**Results for crystals of space group C2 that contain oxygen: Debye temperature and longitudinal speed of sound**

The following table contains calculated values of the Debye temperature and longitudinal speed of sound for 17 crystals of space group C2 that contain oxygen. The calculations were performed in SevenNet with SevenNet-l3i5.

```
crystal      elastic Debye temperature (K)  longitudinal speed of sound (km/s)
ScGaSi2O7                              628                                 8.0
YInSi2O7                               516                                 7.0
ScInSiGeO7                             497                                 6.9
Mg3ZnGe4O12                            533                                 6.5
Sc4SeS2O3                              390                                 6.2
LuYGe2O7                               401                                 5.8
LaScNb2O8                              364                                 5.7
Sb2AsPO10                              428                                 5.5
LaYNb2O8                               377                                 5.4
LuYTa2O8                               409                                 5.4
MgZn3Ge4O12                            386                                 4.8
Si4GeSnO12                             401                                 4.7
Na2TaNbO6                              310                                 4.5
Al3SbAs2O12                            331                                 4.1
Ti2GeO6                                306                                 3.7
TiGe2O6                                303                                 3.7
Si2GeSnO8                              336                                 3.7
```

A mean longitudinal speed of sound of 6.7 km/s is obtained for the 4 crystals that contain scandium, against 5.0 km/s for all others. The data indicate that Debye temperature and longitudinal speed of sound tend to increase together. A higher Debye temperature is mostly accompanied by a higher longitudinal speed of sound. This does not hold for Si4GeSnO12 and LaScNb2O8. The Debye temperature is 401 K for Si4GeSnO12 and 364 K for LaScNb2O8, whereas the longitudinal speed of sound is 4.7 km/s for Si4GeSnO12 and 5.7 km/s for LaScNb2O8, so that the longitudinal speed of sound of Si4GeSnO12 is lower. Another case of this kind is found in Sb2AsPO10 and Sc4SeS2O3. The Debye temperature of Sb2AsPO10, 428 K, is higher than that of Sc4SeS2O3, 390 K. Nevertheless, the longitudinal speed of sound of Sb2AsPO10 (5.5 km/s) is lower than that of Sc4SeS2O3 (6.2 km/s).